# Computed volume per atom and band gap across crystals that contain bromine

The following table gathers 15 crystals that contain bromine, together with their volume per atom and band gap as calculated at the vdW-DF-C09 level in SIESTA 5.4.2.

| crystal | structure | volume per atom (Å³) | band gap (eV) |
|---|---|---|---|
| NaBrF6 | R-3 | 12.93 | 3.29 |
| SnPbBr6 | P312 | 33.96 | 0.89 |
| MnBr2 | C2/m | 25.14 | 1.50 |
| Na4AsBr | I4/mmm | 28.10 | 0.00 |
| Cs3SnPb2Br9 | P-3m1 | 38.83 | 0.94 |
| LiLaBr4 | R-3m | 26.99 | 1.94 |
| PbBr2 | Pnma | 29.52 | 3.02 |
| SnBr2 | Pnma | 29.37 | 2.24 |
| SrBr2 | rutile | 36.80 | 4.84 |
| Ag4I2BrCl | I4mm | 26.66 | 0.99 |
| SrBrF | P4/nmm | 20.86 | 5.44 |
| K2AgWBr6 | Fm-3m | 29.11 | 0.00 |
| LiSbBr4 | R-3m | 26.50 | 0.00 |
| FeBr2 | rutile | 23.11 | 0.00 |
| AgBr | rock salt | 22.88 | 0.78 |

If you compare the band gap with the volume per atom, you will not find a consistent pattern in this table.